For 9 crystals that contain bismuth we calculated the Debye temperature and Young's modulus with MACE-MPA-0, using MACE 0.3.16, and the results are collected in the following table.

```
crystal       structure  elastic Debye temperature (K)  Young's modulus (GPa)
LiBiO3             R-3c                          384.2                  130.6
GdV2BiO8          I-4m2                          340.8                   94.7
Sc2AlBiO6           R32                          369.6                  100.1
Na2BiSbO4            C2                          259.8                   56.0
GaAuBi2          P4/mmm                           81.3                   16.2
La4BiSbO4        P4/nmm                          245.7                   79.0
YNiBi      half-Heusler                          285.5                  131.4
AuPdBi8            C222                           97.5                   25.1
Sc3BiO6             R-3                          435.6                  140.2
```

The highest Young's modulus belongs to Sc3BiO6 (140.2 GPa). The lowest Young's modulus belongs to GaAuBi2 (16.2 GPa). Crystals with a higher Debye temperature mostly have a higher Young's modulus as well. Sc2AlBiO6 and YNiBi go against this. Although Sc2AlBiO6 has the higher Debye temperature of the two, 369.6 K against 285.5 K, its Young's modulus is lower, 100.1 GPa against 131.4 GPa. If we split the table, the 6 crystals that contain oxygen come to a mean Young's modulus of 100.1 GPa, compared with 57.6 GPa for the others.